Below are the maximum zone-centre phonon frequency without LO shift, elastic constant C11 and elastic constant C12 of 16 crystals that contain phosphorus. All values come from SevenNet-0 calculations run in SevenNet 0.13.0.

| crystal | structure | max. phonon at Γ, no LO shift (cm⁻¹) | C11 (GPa) | C12 (GPa) |
|---|---|---|---|---|
| In2BAs2P | I-4m2 | 659.5 | 83.2 | 36 |
| Nb4BP2C | P-3m1 | 501.8 | 270.2 | 157 |
| Ta2Co12P7 | P-6 | 408.7 | 271.5 | 177 |
| AlGaIn3P5 | R3m | 390.8 | 103.1 | 45 |
| GaAlP2 | R3m | 374.3 | 121.2 | 59 |
| MgRuBiP | R3m | 346.5 | 33.9 | 51 |
| Ga5Sb2As2P | R3m | 337.5 | 78.1 | 36 |
| TaMnMoP3 | R3 | 336.4 | 181.3 | 117 |
| Li2Fe2AsP | P4mm | 325.1 | 129.2 | 24 |
| TaWMoP3 | R3 | 323.2 | 255.2 | 159 |
| InP | wurtzite | 312.9 | 102.1 | 40 |
| Co4SnP | P-6m2 | 307.0 | 115.5 | 393 |
| Ba3P | P6_3/mcm | 277.0 | 0.1 | 0 |
| K3PBr6 | Fm-3m | 262.3 | 27.0 | 7 |
| CaIn2AsP | P6_3mc | 229.2 | 91.5 | 38 |
| KP2 | cubic Laves | 207.7 | 123.7 | 72 |

Ta2Co12P7 has the highest elastic constant C11, 271.5 GPa, while Ba3P has the lowest, 0.1 GPa. Where the elastic constant C11 is higher, the elastic constant C12 is mostly higher too. Compare Li2Fe2AsP and MgRuBiP: the elastic constant C11 is 129.2 GPa for Li2Fe2AsP and 33.9 GPa for MgRuBiP, while the elastic constant C12 is 24 GPa and 51 GPa. So the crystal with the higher elastic constant C11 here has the lower elastic constant C12. TaMnMoP3 compared with Co4SnP gives a second exception. Its elastic constant C11 is higher (181.3 GPa against 115.5 GPa), and its elastic constant C12 is nevertheless lower (117 GPa against 393 GPa). Whether each of these crystals can be made is not shown by such calculations. Some exist only on paper.